For 17 films with (0001) faces, the table gives the work function, density of states near the Fermi level and net spin moment per atom calculated with r2SCAN in VASP. Structures used here come from an earlier relaxation with PBEsol.

```
crystal	crystal structure	film	work function (eV)	DOS within 0.2 eV of the Fermi level (states/eV per atom)	net moment per atom (μB)
Ce2O3(0001)	–	12 Å, O at the surface	2.541	1.43	0.4
Ni2Au(0001)	–	12 Å, Au at the surface	4.971	1.15	0.4
Ni3Cu2(0001)	–	10 Å, Cu at the surface	4.982	0.93	0.4
Fe3Ni2(0001)	R-3m	12.1 Å	3.644	1.03	2.0
TaCo3(0001)	–	10 Å, Co at the surface	4.869	0.47	0.6
Co2Ni(0001)	CdI2 type	12.0 Å	5.196	1.06	1.5
Co(0001)	P6_3/mmc	4.0 Å	5.026	0.60	1.8
GaFe3(0001)	P6_3/mmc	6.2 Å	4.772	0.85	1.9
VAlO3(0001)	R-3	13.6 Å	3.520	0.48	0.4
Ce2SeO2(0001)	–	12 Å, Se at the surface	5.689	0.55	0.4
TiCoO3(0001)	R-3	4.6 Å	5.499	0.42	0.6
Fe2O3(0001)	R-3c	8.8 Å	3.342	0.63	1.0
Co2Ni3(0001)	–	10 Å, Co at the surface	5.195	1.23	1.2
Tb(0001)	hcp	5.6 Å	3.748	2.08	7.0
Ni(0001)	hcp	6.0 Å	4.911	1.30	0.8
CoNi2(0001)	CdI2 type	6.0 Å	4.697	0.88	1.1
GaCo3(0001)	P6_3/mmc	6.1 Å	4.888	0.67	1.3
```

Density of states near the Fermi level shows no clear dependence on net spin moment per atom here.